Computed values for crystals that contain tellurium: formation energy and mean nearest-neighbour distance

The table below gives the formation energy and mean nearest-neighbour distance of 6 crystals that contain tellurium, calculated with PBE in the unnamed code. The mean atomic mass is not a calculated result but follows from the formula.

```
crystal      structure  formation energy (eV/atom)  mean nearest-neighbour distance (Å)  mean atomic mass (u)
Cd3TeS2          P-3m1                      -0.407                                 2.81                  88.2
InAsTeS2          Imm2                      -0.107                                 2.49                  76.3
Cd5Hg2Te6Se       Imm2                      -0.394                                 2.82                 129.1
Zn2Hg2Te3Se        R3m                      -0.312                                 2.69                 124.2
GeSnSb2Te5          Cm                      -0.109                                 2.91                 119.2
AlGaInTe2S2         Pm                      -0.398                                 2.53                  75.8
```

At 2.91 Å, the mean nearest-neighbour distance of GeSnSb2Te5 is the largest in the table. The mean nearest-neighbour distance of InAsTeS2, at 2.49 Å, is the smallest. The mean atomic masses and mean nearest-neighbour distances broadly rise together: crystals with a higher mean atomic mass mostly show a larger mean nearest-neighbour distance. The tendency does not hold for InAsTeS2 and AlGaInTe2S2. Here the crystal with the higher mean atomic mass, InAsTeS2 (76.3 u against 75.8 u), has the smaller mean nearest-neighbour distance (2.49 Å against 2.53 Å).